I ran PBE0@PBE calculations in GPAW for 17 films with (100) faces, and the table gives the ionisation energy, electron affinity and minimum direct gap that came out of them. For the structures themselves I relied on a prior relaxation with PBE.

<table>
<tr><th>crystal</th><th>crystal structure</th><th>film</th><th>ionisation energy (eV)</th><th>electron affinity (eV)</th><th>minimum direct gap (eV)</th></tr>
<tr><td>Al4GaAs2P3(100)</td><td>Imm2</td><td>5.9 Å</td><td>6.288</td><td>4.6</td><td>1.862</td></tr>
<tr><td>SnPbSe2(100)</td><td>P4/nmm</td><td>6.5 Å</td><td>5.090</td><td>3.6</td><td>2.041</td></tr>
<tr><td>ZrO2(100)</td><td>Pca2_1</td><td>8.0 Å</td><td>8.748</td><td>2.4</td><td>6.347</td></tr>
<tr><td>AlGa2P3(100)</td><td>Cmc2_1</td><td>11.6 Å</td><td>6.327</td><td>3.3</td><td>3.131</td></tr>
<tr><td>Tl2CdSnTe4(100)</td><td>I-42m</td><td>13.0 Å</td><td>6.046</td><td>4.1</td><td>1.975</td></tr>
<tr><td>Ga3As2P(100)</td><td>Imm2</td><td>4.0 Å</td><td>6.146</td><td>3.0</td><td>3.260</td></tr>
<tr><td>HfO2(100)</td><td>Pca2_1</td><td>5.3 Å</td><td>8.903</td><td>2.3</td><td>6.634</td></tr>
<tr><td>Na4ZrCO6(100)</td><td>C2</td><td>9.3 Å</td><td>6.013</td><td>0.9</td><td>5.238</td></tr>
<tr><td>Al2SeS(100)</td><td>Pmn2_1</td><td>9.4 Å</td><td>5.980</td><td>3.5</td><td>2.660</td></tr>
<tr><td>MgSiN2(100)</td><td>Pna2_1</td><td>10.6 Å</td><td>6.097</td><td>1.9</td><td>4.262</td></tr>
<tr><td>NaAuO2(100)</td><td>C2/m</td><td>8.9 Å</td><td>7.188</td><td>3.8</td><td>3.832</td></tr>
<tr><td>AlGa4As5(100)</td><td>I-4</td><td>18.2 Å</td><td>5.050</td><td>3.1</td><td>2.086</td></tr>
<tr><td>AlGa2P2N(100)</td><td>Imm2</td><td>3.6 Å</td><td>6.161</td><td>3.5</td><td>2.676</td></tr>
<tr><td>KLaPdO3(100)</td><td>C2/m</td><td>6.5 Å</td><td>4.593</td><td>1.8</td><td>3.037</td></tr>
<tr><td>CsNa2BO3(100)</td><td>–</td><td>9 Å, O at the surface</td><td>5.741</td><td>1.7</td><td>4.164</td></tr>
<tr><td>AlGa3InP5(100)</td><td>–</td><td>9 Å, In at the surface</td><td>5.224</td><td>2.6</td><td>2.706</td></tr>
<tr><td>SiO2(100)</td><td>P4_2/mnm</td><td>10.6 Å</td><td>10.377</td><td>3.1</td><td>7.275</td></tr>
</table>

I find the largest minimum direct gap for SiO2(100), 7.275 eV, and the smallest for Al4GaAs2P3(100), 1.862 eV. As a tendency, the electron affinity falls as the minimum direct gap rises in this table. Compare SiO2(100) with KLaPdO3(100). Although SiO2(100) has the larger minimum direct gap, 7.275 eV against 3.037 eV, its electron affinity of 3.1 eV is larger than that of KLaPdO3(100), 1.8 eV.